Poisson's ratio, longitudinal speed of sound and bulk modulus for a set of crystals of space group P1

For 12 crystals of space group P1 I computed Poisson's ratio, longitudinal speed of sound and bulk modulus at the PET-OMat-S level in UPET. The table gives the values.

| crystal | Poisson's ratio | longitudinal speed of sound (km/s) | bulk modulus (GPa) |
|---|---|---|---|
| Zn2HgSe3 | 0.301 | 3.20 | 42.71 |
| Al2TeSe2 | 0.205 | 3.45 | 23.69 |
| AlGaIn2Se4S2 | 0.365 | 4.14 | 62.71 |
| ZnCd5W2N8 | 0.345 | 4.69 | 113.69 |
| AlGa4InAs3P3 | 0.251 | 5.12 | 64.45 |
| Ni2PtRuSi2Ge2 | 0.328 | 5.15 | 157.16 |
| Si8GeSn3 | 0.234 | 5.76 | 67.16 |
| TaVMoO8 | 0.270 | 5.83 | 98.25 |
| MgZn3Ge2Sn2N8 | 0.270 | 6.41 | 136.64 |
| Zr3WO8 | 0.304 | 6.83 | 197.70 |
| Mg4SiGeSn2N8 | 0.265 | 7.26 | 133.58 |
| Mg3ZnSi4N8 | 0.238 | 9.52 | 171.35 |

Of all the crystals, Mg3ZnSi4N8 has the highest longitudinal speed of sound, at 9.52 km/s, and Zn2HgSe3 has the lowest, at 3.20 km/s. Sorting by longitudinal speed of sound shows a tendency: the crystals with a higher longitudinal speed of sound mostly have a higher bulk modulus.

An exception is Si8GeSn3: its longitudinal speed of sound (5.76 km/s) is higher than that of ZnCd5W2N8 (4.69 km/s), yet its bulk modulus (67.16 GPa) is lower than that of ZnCd5W2N8 (113.69 GPa). AlGa4InAs3P3 and Ni2PtRuSi2Ge2 have nearly the same longitudinal speed of sound (5.12 km/s and 5.15 km/s), but clearly different bulk moduli: 64.45 GPa and 157.16 GPa.